Calculated minimum direct gap and lattice parameter c of crystals of space group P2_12_12_1 that contain oxygen

Listed here are 10 crystals of space group P2_12_12_1 that contain oxygen together with their minimum direct gap and lattice parameter c. All values were obtained from PBEsol calculations carried out in the unnamed code.

<table>
<tr><th>crystal</th><th>minimum direct gap (eV)</th><th>c (Å)</th></tr>
<tr><td>Rb2PbO2</td><td>2.47</td><td>11.24</td></tr>
<tr><td>KSi2BO6</td><td>5.45</td><td>10.47</td></tr>
<tr><td>Na2PbO2</td><td>2.34</td><td>9.82</td></tr>
<tr><td>Na2SnO2</td><td>2.37</td><td>9.65</td></tr>
<tr><td>HfTiO4</td><td>2.63</td><td>9.47</td></tr>
<tr><td>TiSnO4</td><td>2.75</td><td>9.47</td></tr>
<tr><td>Na2GeO2</td><td>2.71</td><td>9.30</td></tr>
<tr><td>TeO2</td><td>3.02</td><td>8.57</td></tr>
<tr><td>Li2PbO2</td><td>1.96</td><td>8.50</td></tr>
<tr><td>SeO2</td><td>3.32</td><td>7.93</td></tr>
</table>

The largest lattice parameter c belongs to Rb2PbO2 (11.24 Å), the smallest to SeO2 (7.93 Å). Within this set, the minimum direct gap does not follow the lattice parameter c in any recognizable way. In the series Na2GeO2 9.30 Å, Na2SnO2 9.65 Å, Na2PbO2 9.82 Å, where one element is replaced by the next one down in the same group, the lattice parameter c rises at each step.